## Table of substitution energy, change in volume per atom and distance to the site's neighbours for antimony-doped crystals

Calculated with MACE-MPA-0 in MACE, the substitution energy, change in volume per atom and distance to the site's neighbours of 11 antimony-doped crystals are set out below.

```
crystal,crystal structure,defect,substitution energy (eV),change in volume (%),mean distance to neighbours (Å)
Mg5ZnO6,P2/m,"Sb-doped, cell of 48 atoms",4.51,3.886,2.288
SiC,zinc blende,"Sb-doped, cell of 32 atoms",3.59,2.857,2.097
Si2GeN4,P1,"Sb-doped, cell of 28 atoms",2.85,2.618,1.977
InP,rock salt,"Sb-doped, cell of 32 atoms",0.33,2.186,2.925
SrAl2InAs,P3m1,"Sb-doped, cell of 30 atoms",0.46,1.615,2.882
Si4Ge,R-3m,"Sb-doped, cell of 40 atoms",0.62,1.310,2.584
Si3Ge,P-4m2,"Sb-doped, cell of 32 atoms",0.56,1.260,2.596
Ti2SnC,P6_3/mmc,"Sb-doped, cell of 32 atoms",-0.06,-0.108,3.072
Bi2TeO2,I4/mmm,"Sb-doped, cell of 25 atoms",1.40,-0.115,3.748
Si5Sn,P2/m,"Sb-doped, cell of 24 atoms",0.07,-0.227,2.652
AuSnBi,P3m1,"Sb-doped, cell of 27 atoms",0.04,-0.274,2.788
```

On the whole, a larger change in volume per atom goes with a higher substitution energy. Sb-doped InP is an exception: its change in volume per atom is larger than that of Sb-doped Bi2TeO2 (2.186 % against -0.115 %), yet its substitution energy is lower (0.33 eV against 1.40 eV). The values of change in volume per atom span the interval between Sb-doped AuSnBi, with -0.274 %, and Sb-doped Mg5ZnO6, with 3.886 %.

Only neutral defects are included, and their energies are stated relative to the pure elements as the source and sink of atoms.